This table lists the net spin moment per atom and mean nearest-neighbour distance of 12 films with (100) faces. We calculate all values with PBEsol in VASP.

| crystal | crystal structure | film | net moment per atom (μB) | mean nearest-neighbour distance (Å) |
|---|---|---|---|---|
| VO2(100) | rutile | 11.4 Å | 0.3 | 1.844 |
| VRh2Sn(100) | I4/mmm | 8.0 Å | 0.2 | 2.618 |
| CeBiS2O(100) | P4/nmm | 8.0 Å | 0.1 | 2.456 |
| Co2Pd(100) | Immm | 3.9 Å | 1.4 | 2.377 |
| NiPd(100) | – | 13 Å, Pd at the surface | 0.5 | 2.503 |
| LiNiO2(100) | C2/m | 9.5 Å | 0.3 | 1.896 |
| MnAs(100) | Pnma | 10.8 Å | 1.2 | 2.385 |
| VSnO4(100) | Cmmm | 6.5 Å | 0.2 | 1.881 |
| Fe5Ni2(100) | C2/m | 8.2 Å | 2.0 | 2.390 |
| Co4Ni(100) | C2/m | 10.6 Å | 1.5 | 2.392 |
| PrNi2B2C(100) | I4/mmm | 7.2 Å | 0.4 | 1.834 |
| ZrCoNiSi2(100) | I-4m2 | 5.6 Å | 0.1 | 2.318 |

The mean net spin moment per atom is 0.2 μB among the 4 crystals that contain oxygen and 0.9 μB among the others. In these data, the mean nearest-neighbour distance does not follow the net spin moment per atom in any clear way.